**Crystals that contain aluminium and their band gaps**

The following table gathers calculated band gaps for 8 crystals that contain aluminium. The calculations were performed in VASP at the r2SCAN+rVV10 level. The crystal structures had previously been relaxed with LDA. The column giving the mean atomic mass is derived from the formula, not from the calculations.

| crystal | band gap (eV) | mean atomic mass (u) |
|---|---|---|
| Al2CdTe4 (I-4) | 2.0 | 97 |
| Ti4TaNbAl9Mo (Pmmm) | 0.0 | 50 |
| TiNb2Al9 (C2/m) | 0.0 | 40 |
| Al2In2As3P (R3m) | 1.4 | 67 |
| Ga3AlN4 (Cm) | 3.0 | 37 |
| MnAl2Ni (P4/mmm) | 0.0 | 42 |
| MnCrAl2 (Heusler) | 0.0 | 40 |
| Al6Sb2As3P (Pmm2) | 1.1 | 55 |

No evident connection between the band gap and the mean atomic mass emerges from these values.